This table contains calculated surface energy, work function and mean nearest-neighbour distance for 6 films with (001) faces. Method: PBEsol. Code: Quantum ESPRESSO.

| crystal | crystal structure | film | surface energy (J/m²) | work function (eV) | mean nearest-neighbour distance (Å) |
|---|---|---|---|---|---|
| Pb(001) | fcc | 7.4 Å | 0.50 | 3.83 | 3.451 |
| GeC(001) | rock salt | 4.3 Å | 0.96 | 4.67 | 2.093 |
| ZrGe(001) | rock salt | 10.8 Å | 1.06 | 4.39 | 2.666 |
| NiAs2(001) | Pnnm | 8.8 Å | 1.25 | 4.87 | 2.277 |
| Cr3S4(001) | C2/m | 10.4 Å | 1.54 | 5.03 | 2.274 |
| WMo2(001) | Fmmm | 6.7 Å | 3.24 | 4.78 | 2.656 |

A higher surface energy mostly goes with a larger work function in these crystals. An exception is ZrGe(001): its surface energy is higher than that of GeC(001) (1.06 J/m² against 0.96 J/m²), yet its work function is smaller (4.39 eV against 4.67 eV). WMo2(001) has the highest surface energy in the table, 3.24 J/m². The lowest is that of Pb(001), 0.50 J/m².